Calculated mean nearest-neighbour distance and density of crystals of space group P-6m2

Table contents: mean nearest-neighbour distance and density of 10 crystals of space group P-6m2, from PET-OMAD-S calculations performed with UPET 0.3.1. Unlike the other columns, the mean atomic mass follows from the chemical formula rather than from calculation.

| crystal | mean atomic mass (u) | mean nearest-neighbour distance (Å) | density (g/cm³) |
|---|---|---|---|
| Mg2ZnO3 | 27.00 | 2.01 | 4.0 |
| TaVC2 | 63.98 | 2.12 | 10.8 |
| Nb3VN4 | 48.21 | 2.17 | 7.9 |
| Li6SeC | 16.58 | 2.18 | 2.1 |
| Zr2CN | 52.12 | 2.28 | 7.1 |
| HfBe7 | 30.20 | 2.29 | 4.8 |
| Mo2AsP | 74.45 | 2.46 | 8.3 |
| Ni3Cu3Sn2 | 75.52 | 2.56 | 9.6 |
| Li6AlCu | 16.52 | 2.73 | 1.7 |
| Mg2TeSe | 63.80 | 2.82 | 4.6 |

Mean atomic mass varies independently of mean nearest-neighbour distance across the listed crystals, as far as the table shows. Nb3VN4 and Li6SeC have nearly equal mean nearest-neighbour distance (2.17 Å and 2.18 Å) but clearly different mean atomic mass (48.21 u and 16.58 u).